**Calculated maximum atomic spin moments of crystals that contain hafnium**

For 9 crystals that contain hafnium, the maximum atomic spin moments listed here come from calculations with WC, carried out in SIESTA 5.4.2. These calculations started from structures already relaxed with r2SCAN. One column stands apart: the mean atomic mass is read off the formula, not obtained from the calculations.

| crystal | max. spin moment of an atom (μB) | mean atomic mass (u) |
|---|---|---|
| KHf2FeO6 (Amm2) | 4.0 | 55 |
| ZrHf2VO8 (Cmmm) | 1.0 | 52 |
| HfTi2WO8 (Imm2) | 0.9 | 49 |
| HfTi2TaO8 (Imm2) | 0.5 | 49 |
| Zr2HfVO8 (Amm2) | 1.0 | 45 |
| HfTi2MoO8 (Imm2) | 1.4 | 42 |
| HfTi2NbO8 (Imm2) | 0.3 | 41 |
| Ca3HfCrO7 (I4mm) | 1.8 | 39 |
| HfTi2VO8 (Imm2) | 0.9 | 38 |

Comparing the mean atomic mass with the maximum atomic spin moment reveals no obvious pattern among these crystals. Among the 5 entries that contain titanium, the mean maximum atomic spin moment is 0.8 μB, while for the others it is 1.9 μB. HfTi2NbO8 has the smallest maximum atomic spin moment in the table (0.3 μB), and KHf2FeO6 the largest (4.0 μB). Going down the group for one element while the rest stays fixed gives an uneven path for the maximum atomic spin moment: HfTi2VO8 0.9 μB, HfTi2NbO8 0.3 μB, HfTi2TaO8 0.5 μB.